### Computed maximum atomic spin moment, density of states near the Fermi level and distance to the site's neighbours of point defects in crystals that contain phosphorus

This table gives calculated values of the maximum atomic spin moment, density of states near the Fermi level and distance to the site's neighbours for 8 point defects in crystals that contain phosphorus. All values come from PBEsol calculations run in the unnamed code.

```
crystal    crystal structure                      defect  max. spin moment of an atom (μB)  DOS within 0.4 eV of the Fermi level (states/eV per atom)  mean distance to neighbours (Å)
SrRuP2O8                C2/m                     3.12% N                             1.167                                                       0.24                           1.6596
SrHfP2                  R-3m  Eu-doped, cell of 28 atoms                             6.546                                                       0.34                           2.9145
MnIrB2P2                  P1   S-doped, cell of 36 atoms                             2.075                                                       0.38                           2.4861
Cr5P4I4                 P3m1  Te-doped, cell of 26 atoms                             2.438                                                       0.38                           2.6759
MoP                  WC type  Gd-doped, cell of 36 atoms                             6.886                                                       0.42                           2.5727
Mn2CoNiP2             P2_1/m                    12.5% Fe                             2.397                                                       0.61                           2.5910
MnNiP                  P-62m                    11.1% Pt                             2.354                                                       0.63                           2.3441
InP                rock salt                      25% Fe                             1.985                                                       0.68                           2.6846
```

The highest density of states near the Fermi level in the table belongs to InP with 25% Fe and the lowest density of states near the Fermi level to SrRuP2O8 with 3.12% N. If you sort the crystals by distance to the site's neighbours, the density of states near the Fermi level column shows no clear pattern.